**Calculated maximum shift of a host atom and defect formation energy for point defects in crystals that contain antimony**

We calculated the maximum shift of a host atom and defect formation energy of 11 point defects in crystals that contain antimony with rVV10 in the unnamed plane-wave code, and the table collects the results.

| crystal | crystal structure | defect | max. shift of a host atom (Å) | defect formation energy (eV) |
|---|---|---|---|---|
| GeBiSbTe4 | R-3m | Ge vacancy (site 2 of 2), cell of 41 atoms | 0.11 | 1.11 |
| GeSnSb4Te8 | R-3m | Sb-on-Te antisite (site 1 of 4), cell of 42 atoms | 0.13 | 0.45 |
| AlGe2SbTe5 | P3m1 | Li interstitial, cell of 37 atoms | 0.21 | −0.86 |
| ScGeSbTe4 | R3m | Te vacancy (next to 3 Sb and 3 Sc), cell of 27 atoms | 0.22 | 2.67 |
| Ge2Sb2Te5 | P-3m1 | Te vacancy (next to 3 Ge and 3 Sb), cell of 35 atoms | 0.25 | 1.86 |
| SnBiSbTe4 | R-3m | Te-on-Sn antisite, cell of 42 atoms | 0.26 | 1.36 |
| Ge2SnSb6Te9S3 | Cm | Te vacancy (site 6 of 6), cell of 41 atoms | 0.41 | 1.69 |
| SbAsSe3 | Pnma | As vacancy, cell of 39 atoms | 0.55 | 1.93 |
| Ge2SnSb2Te6 | R3m | Sb interstitial, cell of 34 atoms | 0.56 | 1.90 |
| ScGe2SbTe5 | P3m1 | Sc vacancy, cell of 35 atoms | 0.76 | 4.12 |
| GeSb2Te2Se2 | R3m | Sb interstitial, cell of 29 atoms | 1.01 | 2.19 |

Among these crystals, the Ge vacancy in GeBiSbTe4 has the smallest maximum shift of a host atom, 0.11 Å, while that of the Sb interstitial in GeSb2Te2Se2 is largest, 1.01 Å. The maximum shift of a host atom and the defect formation energy tend to rise together: a larger maximum shift of a host atom usually means a higher defect formation energy. For the Te vacancy in Ge2SnSb6Te9S3 and the Te vacancy in ScGeSbTe4, the maximum shift of a host atom is 0.41 Å and 0.22 Å, and the defect formation energy is 1.69 eV and 2.67 eV. Here the crystal with the larger maximum shift of a host atom has the lower defect formation energy, against the tendency. All defects here carry no charge. Their energies assume that atoms are exchanged with the pure elements.